**Crystals of space group P3m1, computed c-axis lattice thermal conductivity at 300 K and mean nearest-neighbour distance**

For 11 crystals of space group P3m1, c-axis lattice thermal conductivity at 300 K and mean nearest-neighbour distance were computed. The method was PET-OMat-S+D3(BJ), and the program was UPET. The table shows the results.

| crystal | c-axis lattice thermal conductivity at 300 K (W/(m K)) | mean nearest-neighbour distance (Å) |
|---|---|---|
| Ga7InN8 | 94.8 | 1.96 |
| Al5GaN6 | 71.4 | 1.90 |
| Ga5InN6 | 52.9 | 1.97 |
| Al5GaAs6 | 34.1 | 2.45 |
| Al5GaP6 | 30.6 | 2.36 |
| GaAlAs2 | 30.2 | 2.45 |
| Ga5InP6 | 26.5 | 2.38 |
| Al5GaSb6 | 24.6 | 2.66 |
| Al2InAs3 | 12.3 | 2.48 |
| Zn2CdO3 | 5.0 | 2.01 |
| Zn2CdTe3 | 2.6 | 2.66 |

- Crystals with a larger mean nearest-neighbour distance mostly have a lower c-axis lattice thermal conductivity at 300 K.
- Compare Al5GaAs6 and Zn2CdO3. For Al5GaAs6, the mean nearest-neighbour distance is 2.45 Å, for Zn2CdO3 it is 2.01 Å. So the mean nearest-neighbour distance of Al5GaAs6 is larger. But the c-axis lattice thermal conductivity at 300 K of Al5GaAs6, 34.1 W/(m K), is higher than that of Zn2CdO3, 5.0 W/(m K).
- For Ga7InN8 and Ga5InN6, the mean nearest-neighbour distance is close: 1.96 Å and 1.97 Å. The c-axis lattice thermal conductivity at 300 K, however, is 94.8 W/(m K) for Ga7InN8 and 52.9 W/(m K) for Ga5InN6.